Below are the maximum shift of a host atom and defect formation energy of 10 manganese vacancies. These were computed, not measured. We used PBE as run in Quantum ESPRESSO.

| crystal | crystal structure | defect | max. shift of a host atom (Å) | defect formation energy (eV) |
|---|---|---|---|---|
| Mn2In2O7 | Fd-3m | Mn vacancy, cell of 43 atoms | 0.570 | 9.707 |
| Sr2MnO4 | I4/mmm | Mn vacancy, cell of 27 atoms | 0.302 | 8.252 |
| Li2MgMn3O8 | R-3m | Mn vacancy, cell of 27 atoms | 0.277 | 8.755 |
| Ti2MnNiO6 | R3 | Mn vacancy, cell of 39 atoms | 0.227 | 2.184 |
| MnSiO4 | Cmmm | Mn vacancy, cell of 35 atoms | 0.167 | 8.712 |
| Mg2Mn2N | P4/mmm | Mn vacancy (10-fold site), cell of 29 atoms | 0.082 | 1.455 |
| MnPt | P4/mmm | Mn vacancy, cell of 31 atoms | 0.049 | 1.006 |
| MnNi3 | Cu3Au type | Mn vacancy, cell of 31 atoms | 0.043 | 1.746 |
| MnAuSn | half-Heusler | Mn vacancy, cell of 23 atoms | 0.034 | 0.420 |
| MnPd | P4/mmm | Mn vacancy, cell of 31 atoms | 0.021 | 1.023 |

Of all the crystals, the Mn vacancy in Mn2In2O7 reached the largest maximum shift of a host atom: 0.570 Å. The Mn vacancy in MnPd had the smallest maximum shift of a host atom: 0.021 Å. A higher defect formation energy generally went with a larger maximum shift of a host atom. This was a tendency, not a strict rule. The tendency failed for the Mn vacancy in Li2MgMn3O8 and the Mn vacancy in Sr2MnO4. The Mn vacancy in Li2MgMn3O8 had a higher defect formation energy (8.755 eV against 8.252 eV). But its maximum shift of a host atom of 0.277 Å was smaller than the 0.302 Å of the Mn vacancy in Sr2MnO4. The 5 crystals that contain oxygen had a mean maximum shift of a host atom of 0.309 Å. The others averaged 0.046 Å.